For 16 crystals that contain gallium, we calculated the band gaps with MS2, running GPAW 26.7.0. Here is what came out. Before these calculations, we relaxed all structures with r2SCAN. The mean atomic mass is not a calculated result. It follows directly from the formula.

| crystal | structure | band gap (eV) | mean atomic mass (u) |
|---|---|---|---|
| Sc3GaO6 | R3 | 4.772 | 30.1 |
| ScGaN2 | P4/mmm | 0.000 | 35.7 |
| Ga3AlN4 | Cm | 2.574 | 36.5 |
| GaN | rock salt | 0.816 | 41.9 |
| AlGa3P4 | Cm | 1.921 | 45.0 |
| GaB2As3 | P3m1 | 0.433 | 52.7 |
| LuAlGa2S6 | R3 | 1.518 | 53.4 |
| NaGaSe2 | R-3m | 0.827 | 62.7 |
| Al2Ga2SbAs3 | P3m1 | 0.173 | 67.5 |
| GaAs | Pa-3 | 0.000 | 72.3 |
| Ga4SbAs3 | P3m1 | 0.000 | 78.2 |
| Ga2InSbAsP | Pmn2_1 | 0.154 | 80.3 |
| TaNbGa6 | P4/mmm | 0.000 | 86.5 |
| Nb6GaSn | Pm-3 | 0.000 | 93.2 |
| Ta3Nb3GaPt | R3 | 0.000 | 135.8 |
| GaIr3 | Cu3Au type | 0.000 | 161.6 |

On the whole, the band gap goes down as the mean atomic mass goes up, although some crystals may not fit the trend. A case that breaks the pattern is NaGaSe2 next to ScGaN2. Its mean atomic mass is higher, 62.7 u compared with 35.7 u, and still its band gap is larger, 0.827 eV compared with 0.000 eV.